# Results for crystals that contain molybdenum: density, mean nearest-neighbour distance and density of states near the Fermi level

We have now completed r2SCAN+rVV10 calculations in the unnamed code for 12 crystals that contain molybdenum, and the table below gives the resulting density, mean nearest-neighbour distance and density of states near the Fermi level for each of them.

| crystal | structure | density (g/cm³) | mean nearest-neighbour distance (Å) | DOS within 0.2 eV of the Fermi level (states/eV per atom) |
|---|---|---|---|---|
| TaMo2S6 | C2/m | 5.49 | 2.407 | 0.169 |
| TaWMoS6 | Cm | 6.55 | 2.411 | 0.280 |
| MoSi2 | Cmcm | 6.24 | 2.576 | 0.348 |
| TaMoS4 | P-6m2 | 5.95 | 2.436 | 0.373 |
| Ti3Al2Mo | P-3m1 | 5.13 | 2.686 | 0.392 |
| NbMoTe4 | Cm | 7.42 | 2.738 | 0.530 |
| Mo2N | P-31m | 9.41 | 2.064 | 0.624 |
| Ta3WMo2 | P4/mmm | 15.36 | 2.778 | 0.696 |
| AgMo | R-3m | 10.55 | 2.744 | 0.717 |
| Ni3Mo | Pmmn | 9.87 | 2.474 | 0.742 |
| Pt4Mo | I4/m | 19.36 | 2.735 | 0.863 |
| Ru3Mo | P6_3/mmc | 11.95 | 2.670 | 0.962 |

The density ranges from 5.13 g/cm³ for Ti3Al2Mo up to 19.36 g/cm³ for Pt4Mo. On the whole, crystals with a higher density of states near the Fermi level also tend to have a higher density, although the trend is not without exceptions.

This tendency does not hold everywhere. Ti3Al2Mo has a higher density of states near the Fermi level than TaWMoS6 (0.392 states/eV per atom against 0.280 states/eV per atom), yet its density of 5.13 g/cm³ is lower than the 6.55 g/cm³ of TaWMoS6. With a density of states near the Fermi level of 0.742 states/eV per atom against 0.696 states/eV per atom for Ta3WMo2, Ni3Mo too has the higher density of states near the Fermi level of its pair, and yet its density, at 9.87 g/cm³, is lower than the 15.36 g/cm³ found for Ta3WMo2. If we group together the 3 crystals that contain sulfur, their mean density comes to 6.00 g/cm³, while the other crystals average 10.59 g/cm³.